## Calculated densities of states near the Fermi level, crystals of space group P-6m2

Runs in FLEUR with PBEsol gave the densities of states near the Fermi level of the 10 crystals of space group P-6m2 listed in the table. The crystal structures had been relaxed with PBE before these calculations. Mean atomic masses were taken from the formulas, not from the calculations.

| crystal | DOS within 0.2 eV of the Fermi level (states/eV per atom) | mean atomic mass (u) |
|---|---|---|
| Co3Ru3WMo | 0.83 | 94.97 |
| HfRuN2 | 0.72 | 76.89 |
| TaWN2 | 0.41 | 98.20 |
| Sc2AlBi3 | 0.39 | 123.97 |
| TaInS2 | 0.37 | 89.97 |
| Sc2AlSb3 | 0.33 | 80.36 |
| Al2CuAg | 0.25 | 56.34 |
| Sc2AlAs3 | 0.20 | 56.94 |
| Sc2AlP3 | 0.19 | 34.97 |
| Nb3VN4 | 0.15 | 48.21 |

In most cases, a crystal with a higher mean atomic mass also showed a higher density of states near the Fermi level. One case ran the other way: Sc2AlBi3, with the higher mean atomic mass (123.97 u against 94.97 u for Co3Ru3WMo), had a density of states near the Fermi level of 0.39 states/eV per atom, lower than the 0.83 states/eV per atom of Co3Ru3WMo. Averaged over the 5 crystals that contain aluminium, the density of states near the Fermi level was 0.27 states/eV per atom, against 0.50 states/eV per atom for the rest.